Below are 14 point defects in crystals that contain tin. For each, defect formation energy, outward shift of the neighbours and maximum shift of a host atom were computed with PET-OMat-S in UPET 0.3.1.

```
crystal	crystal structure	defect	defect formation energy (eV)	mean outward shift of neighbours (Å)	max. shift of a host atom (Å)
Ge9Sn	R3m	Ge vacancy (site 2 of 9), cell of 29 atoms	1.44	-0.533	2.06
Si6GeSn	P-42m	Ge vacancy, cell of 31 atoms	2.58	-0.331	0.54
Si4Ge5Sn	R3m	Si vacancy (site 1 of 4), cell of 29 atoms	2.48	-0.167	0.36
Ge3Sn	P-4m2	Ge-on-Sn antisite, cell of 32 atoms	-0.15	-0.133	0.13
Ni3Sn	P6_3/mmc	Sn vacancy, cell of 23 atoms	2.42	-0.062	0.07
Hf2SnC	P6_3/mmc	Sn vacancy, cell of 31 atoms	2.18	-0.004	0.03
KInSn	half-Heusler	Sn-on-In antisite, cell of 24 atoms	-0.13	0.015	0.05
SnSeS	Imma	Se-on-S antisite, cell of 24 atoms	0.07	0.018	0.03
TaSn2Se3S3	–	Sn vacancy (next to 2 S and 4 Se), sheet, cell of 26 atoms	2.11	0.026	0.28
BaSn2PbO6	Amm2	Pb-on-Sn antisite, cell of 30 atoms	2.67	0.072	0.25
AuSn	NiAs type	Sn-on-Au antisite, cell of 32 atoms	0.63	0.112	0.15
Cd2GeSnO6	R3	Sn vacancy, cell of 39 atoms	8.81	0.129	0.73
Sn3Te2S	P-3m1	Te-on-S antisite, cell of 24 atoms	0.38	0.143	0.14
CuSn	NiAs type	Sn-on-Cu antisite, cell of 32 atoms	0.84	0.208	0.26
```

No clear link between maximum shift of a host atom and outward shift of the neighbours appears here.

The defects are neutral. Their energies are for atoms exchanged with the pure elements.